The table covers 7 crystals of space group P-31c that contain fluorine. Their net spin moment per atom and band gap on the k-point mesh were not measured but calculated, using r2SCAN as implemented in VASP. Before these calculations, all structures were relaxed with PBE+U. Gaps under 0.1 eV are given as zero.

\begin{tabular}{lrr}
\hline
crystal & net moment per atom (μB) & gap on the k-point mesh (eV) \\
\hline
CdNiAgF6 & 0.33 & 0.0 \\
SrVTlF6 & 0.22 & 0.0 \\
SrMgFeF6 & 0.45 & 1.1 \\
CaMgCoF6 & 0.33 & 2.0 \\
LiFeHgF6 & 0.00 & 2.6 \\
CaLiFeF6 & 0.56 & 2.9 \\
AlTlNiF6 & 0.22 & 2.9 \\
\hline
\end{tabular}

Of all entries, CaLiFeF6 had the largest net spin moment per atom, at 0.56 μB, and LiFeHgF6 the smallest, at 0.00 μB. No clear connection between the net spin moment per atom and the band gap on the k-point mesh appeared in these data.